**Crystals of space group P-3m1 that contain selenium compared by density and minimum direct gap**

For 10 crystals of space group P-3m1 that contain selenium the table gives density and minimum direct gap, each value calculated at the r2SCAN+D3(BJ) level with the unnamed code.

```
crystal	density (g/cm³)	minimum direct gap (eV)
Ca2Al2Se5	3.808	1.385
Mg2Al2Se5	3.992	1.891
Sn2SeS3	4.783	1.643
Zn2Al2Se5	4.829	1.010
Al2Cd2Se5	5.123	1.081
AlInCu2Se4	5.129	1.140
SnSeS	5.165	1.603
ZrSnSe4	5.616	1.290
Mo2Se3S	6.444	0.842
W2Te3Se	9.501	0.543
```

Looking across the table, a higher density tends to come with a smaller minimum direct gap. Compare SnSeS with Zn2Al2Se5. The density is higher for SnSeS (5.165 g/cm³ against 4.829 g/cm³), but the minimum direct gap of SnSeS is larger (1.603 eV against 1.010 eV).